Data for crystals that contain molybdenum: band gap, mean nearest-neighbour distance and elastic constant C12

This table holds calculated band gap, mean nearest-neighbour distance and elastic constant C12 for 10 crystals that contain molybdenum. I ran the calculations in VASP at the PBE+D3(BJ) level.

| crystal | band gap (eV) | mean nearest-neighbour distance (Å) | C12 (GPa) |
|---|---|---|---|
| ZrMoS4 (P-6m2) | 0.000 | 2.4842 | 71 |
| TaMoS4 (P-6m2) | 0.000 | 2.4328 | 62 |
| TiMoS4 (P-6m2) | 0.000 | 2.4082 | 60 |
| MoTeS (P6_3mc) | 0.370 | 2.5154 | 39 |
| WMoTe2S2 (P-6m2) | 0.000 | 2.5667 | 55 |
| CrMoS4 (P-6m2) | 0.227 | 2.3407 | 53 |
| WMoP2Cl2 (P-6m2) | 0.000 | 2.4941 | 88 |
| MoTeSe (P6_3mc) | 0.555 | 2.5963 | 34 |
| WMoS2O2 (P-6m2) | 0.000 | 2.2328 | 84 |
| HfMoS4 (P-6m2) | 0.000 | 2.4739 | 69 |

I find that a higher elastic constant C12 usually goes with a smaller band gap here. Separating out the 3 crystals that contain tellurium gives a mean elastic constant C12 of 43 GPa for them and 70 GPa for the rest. Band gaps calculated with PBE+D3(BJ) are usually smaller than measured ones.